## Calculated volume per atom and minimum direct gap of crystals that contain molybdenum

Calculated values (PBEsol, Quantum ESPRESSO 7.5) of the volume per atom and minimum direct gap for 9 crystals that contain molybdenum follow.

| crystal | structure | volume per atom (Å³) | minimum direct gap (eV) |
|---|---|---|---|
| W3MoO12 | P4mm | 13.94 | 0.179 |
| Na2HfMoO6 | R3 | 11.98 | 1.847 |
| MoN2 | P-6m2 | 9.32 | 1.327 |
| NaLiZrMoO6 | R3 | 11.66 | 2.463 |
| Au2MoO4 | spinel | 14.36 | 0.323 |
| Na2ZrMoO6 | R3 | 12.11 | 2.042 |
| HfMoO5 | Pmn2_1 | 14.14 | 0.835 |
| Na2TiMoO6 | R3 | 11.24 | 1.994 |
| WMoO6 | Cmmm | 14.96 | 0.242 |

Of all entries, NaLiZrMoO6 has the largest minimum direct gap, at 2.463 eV, and W3MoO12 the smallest, at 0.179 eV. Crystals with a larger volume per atom mostly have a smaller minimum direct gap. An exception: Na2ZrMoO6, with volume per atom 12.11 Å³, has a minimum direct gap of 2.042 eV, while MoN2, with volume per atom 9.32 Å³, has 1.327 eV. So Na2ZrMoO6 has the larger volume per atom, but its minimum direct gap is larger. Replacing one element by the next one down its group does not change the minimum direct gap in one direction: Na2TiMoO6 1.994 eV, Na2ZrMoO6 2.042 eV, Na2HfMoO6 1.847 eV. Calculations of this kind do not show whether all of these crystals can be made. Some exist only on paper.